Tantalum-doped crystals: maximum atomic spin moment, change in volume per atom and distance to the site's neighbours

We calculated the maximum atomic spin moment, change in volume per atom and distance to the site's neighbours of 10 tantalum-doped crystals with PBE, using VASP, and collected the results in the table below.

```json
[
  {"crystal": "Ti3MnO8", "crystal structure": "P6_3mc", "defect": "Ta-doped, cell of 24 atoms", "max. spin moment of an atom (μB)": 3.553, "change in volume (%)": 4.377, "mean distance to neighbours (Å)": 2.01},
  {"crystal": "BaTiFe2O6", "crystal structure": "R3", "defect": "Ta-doped, cell of 40 atoms", "max. spin moment of an atom (μB)": 3.691, "change in volume (%)": 1.891, "mean distance to neighbours (Å)": 2.02},
  {"crystal": "Zr3VN4", "crystal structure": "Pm-3m", "defect": "Ta-doped, cell of 32 atoms", "max. spin moment of an atom (μB)": 1.886, "change in volume (%)": 0.432, "mean distance to neighbours (Å)": 2.26},
  {"crystal": "Hf2TiVO8", "crystal structure": "Pm", "defect": "Ta-doped, cell of 24 atoms", "max. spin moment of an atom (μB)": 1.328, "change in volume (%)": 0.234, "mean distance to neighbours (Å)": 1.95},
  {"crystal": "TiCrCo4", "crystal structure": "F-43m", "defect": "Ta-doped, cell of 24 atoms", "max. spin moment of an atom (μB)": 2.603, "change in volume (%)": 0.224, "mean distance to neighbours (Å)": 2.78},
  {"crystal": "HfSiO4", "crystal structure": "I4_1/amd", "defect": "Ta-doped, cell of 36 atoms", "max. spin moment of an atom (μB)": 0.741, "change in volume (%)": -0.102, "mean distance to neighbours (Å)": 2.18},
  {"crystal": "SrCaW2O8", "crystal structure": "I-4", "defect": "Ta-doped, cell of 24 atoms", "max. spin moment of an atom (μB)": 0.155, "change in volume (%)": -0.172, "mean distance to neighbours (Å)": 1.88},
  {"crystal": "HfO2", "crystal structure": "P4_2/nmc", "defect": "Ta-doped, −2% biaxial strain in the (001) plane, cell of 24 atoms", "max. spin moment of an atom (μB)": 0.698, "change in volume (%)": -0.264, "mean distance to neighbours (Å)": 2.00},
  {"crystal": "Mg2Zr3O8", "crystal structure": "P6_3mc", "defect": "Ta-doped, cell of 26 atoms", "max. spin moment of an atom (μB)": 0.411, "change in volume (%)": -0.726, "mean distance to neighbours (Å)": 2.06},
  {"crystal": "ZnCdSn2Sb4", "crystal structure": "I-4", "defect": "Ta-doped, cell of 32 atoms", "max. spin moment of an atom (μB)": 0.468, "change in volume (%)": -0.765, "mean distance to neighbours (Å)": 2.71}
]
```

Of all entries, Ta-doped BaTiFe2O6 has the largest maximum atomic spin moment (3.691 μB) and Ta-doped SrCaW2O8 the smallest maximum atomic spin moment (0.155 μB). On the whole, the maximum atomic spin moment and the change in volume per atom rise together, though not in every case.

Compare Ta-doped ZnCdSn2Sb4 and Ta-doped SrCaW2O8. The maximum atomic spin moment is 0.468 μB for Ta-doped ZnCdSn2Sb4 and 0.155 μB for Ta-doped SrCaW2O8, so Ta-doped ZnCdSn2Sb4 has the larger maximum atomic spin moment. Still, its change in volume per atom of −0.765 % is smaller than the −0.172 % of Ta-doped SrCaW2O8. The mean maximum atomic spin moment is 2.794 μB among the 4 crystals that contain titanium and 0.726 μB among the others.